I ran PET-OMAD-S calculations in UPET 0.3.1 on 17 crystals of space group C2 to get their mean nearest-neighbour distance and density. The table gives the results. I did not calculate the mean atomic mass. It comes from the chemical formula alone.

| crystal | mean nearest-neighbour distance (Å) | mean atomic mass (u) | density (g/cm³) |
|---|---|---|---|
| B3BiO6 | 1.45 | 33.74 | 4.812 |
| Si2GeO6 | 1.64 | 24.98 | 3.166 |
| HfSi2O6 | 1.66 | 36.74 | 3.927 |
| LuInSi2O7 | 1.73 | 41.63 | 5.591 |
| Si3Ge3N8 | 1.76 | 29.59 | 4.710 |
| LiScAs2O7 | 1.77 | 28.52 | 3.747 |
| Zr2HfO6 | 1.94 | 50.77 | 3.412 |
| Sc4AlGaN6 | 2.15 | 30.05 | 4.789 |
| LiZnPTe2Se2 | 2.38 | 73.78 | 4.512 |
| Al3Ga6InSb2P12 | 2.38 | 51.22 | 3.954 |
| Al2Ga4As3P3 | 2.38 | 54.21 | 4.197 |
| Zn4SiGe3As8 | 2.39 | 69.18 | 5.151 |
| Cd4P6ICl | 2.41 | 66.49 | 4.862 |
| Si9Pb | 2.50 | 46.00 | 4.601 |
| W2MoSi4Ge2 | 2.57 | 80.14 | 9.632 |
| NbNiSi2Ge2 | 2.59 | 58.84 | 6.754 |
| In3Cu7 | 2.61 | 78.93 | 9.194 |

In3Cu7 has the largest mean nearest-neighbour distance in the table, 2.61 Å, and B3BiO6 the smallest, 1.45 Å. Where the mean atomic mass is higher, the mean nearest-neighbour distance tends to be larger too, with some exceptions. Compare LiZnPTe2Se2 with Si9Pb: the first has the higher mean atomic mass (73.78 u against 46.00 u) and still the smaller mean nearest-neighbour distance (2.38 Å against 2.50 Å).